Screening of sheets that contain sulfur: layer spacing and energy above the bulk

Listed below are the layer spacing and energy above the bulk of 9 sheets that contain sulfur, as obtained from calculations at the PBE+D3(BJ) level with the unnamed plane-wave code.

| crystal | form | layer spacing (Å) | energy above the bulk (J/m²) |
|---|---|---|---|
| SnS2 | 3 layers | 5.8484 | 0.328 |
| AsPS3 | 2 layers | 4.7297 | 0.363 |
| SnSeS | 4 layers | 5.9255 | 0.368 |
| GeSn2Se5S | 2 layers | 5.9506 | 0.388 |
| Zr2TeSeS2 | 3 layers | 6.1251 | 0.452 |
| HfTeS | 5 layers | 6.2452 | 0.455 |
| Ta4MoS10 | 2 layers | 5.9584 | 0.579 |
| Mo3TeSeS4 | 3 layers | 6.3539 | 0.591 |
| W3Se2S4 | 3 layers | 6.1712 | 0.612 |

A positive relation between layer spacing and energy above the bulk is apparent. Crystals whose layer spacing is larger generally have a higher energy above the bulk, though not in every case. An exception is SnS2. Its layer spacing (5.8484 Å) is larger than that of AsPS3 (4.7297 Å), yet its energy above the bulk, 0.328 J/m², is lower than the 0.363 J/m² of AsPS3. Of the crystals in the table, 3 contain tin. Their energy above the bulk averages 0.361 J/m², against 0.509 J/m² for the others. The energy above the bulk ranges from 0.328 J/m² for SnS2 to 0.612 J/m² for W3Se2S4.